The table below lists the band gap and mean nearest-neighbour distance of 6 films that contain lead. All values were calculated with PW91 in VASP.

| crystal | crystal structure | film | band gap (eV) | mean nearest-neighbour distance (Å) |
|---|---|---|---|---|
| Cu2Au2SnPb(001) | – | 13 Å, Pb at the surface | 0.0 | 2.7513 |
| LiPb(0001) | – | 12 Å, Li at the surface | 0.0 | 3.0812 |
| InPb(0001) | – | 12 Å, In at the surface | 0.0 | 3.5207 |
| NaPb(0001) | – | 12 Å, Na at the surface | 0.0 | 3.4772 |
| PbSe(001) | rock salt | 15.3 Å | 0.7 | 2.9800 |
| SnPb2S3(100) | Immm | 8.3 Å | 1.1 | 2.6997 |

In most cases, a larger band gap goes together with a smaller mean nearest-neighbour distance. Comparing PbSe(001) with Cu2Au2SnPb(001) shows an exception. The band gap of PbSe(001) is larger (0.7 eV against 0.0 eV), while its mean nearest-neighbour distance is larger (2.9800 Å against 2.7513 Å). Of the crystals in the table, InPb(0001) has the largest mean nearest-neighbour distance, at 3.5207 Å, and SnPb2S3(100) has the smallest, at 2.6997 Å.